Surface energy and mean nearest-neighbour distance computed for a set of films with (10-10) faces that contain sulfur

Each of the 13 films with (10-10) faces that contain sulfur in the table was calculated with PET-OMat-S in UPET 0.3.1, and the table gives the resulting surface energy and mean nearest-neighbour distance.

| crystal | crystal structure | film | surface energy (J/m²) | mean nearest-neighbour distance (Å) |
|---|---|---|---|---|
| Sr4Se3S(10-10) | R-3m | 6.3 Å | 0.826 | 2.929 |
| Pb6SeS5(10-10) | P-3m1 | 10.9 Å | 0.368 | 2.789 |
| BaTaS3(10-10) | P6_3/mmc | 18.0 Å | 0.161 | 2.650 |
| Mg2SnS3(10-10) | P-3m1 | 16.4 Å | 0.629 | 2.549 |
| HgS(10-10) | wurtzite | 14.4 Å | 0.145 | 2.544 |
| ScInS3(10-10) | P6_3/mmc | 14.4 Å | 0.414 | 2.528 |
| CdS(10-10) | wurtzite | 14.5 Å | 0.319 | 2.525 |
| NbS(10-10) | NiAs type | 14.1 Å | 0.792 | 2.494 |
| MgS(10-10) | P6_3mc | 6.9 Å | 0.578 | 2.387 |
| TiFeS2(10-10) | P-3m1 | 11.6 Å | 0.477 | 2.350 |
| ZnHgS2(10-10) | P6_3mc | 3.4 Å | 0.164 | 2.326 |
| CdZnS2(10-10) | P6_3mc | 3.5 Å | 0.242 | 2.322 |
| ZnS(10-10) | P6_3mc | 10.9 Å | 0.735 | 2.269 |

No clear connection between mean nearest-neighbour distance and surface energy can be seen among these crystals.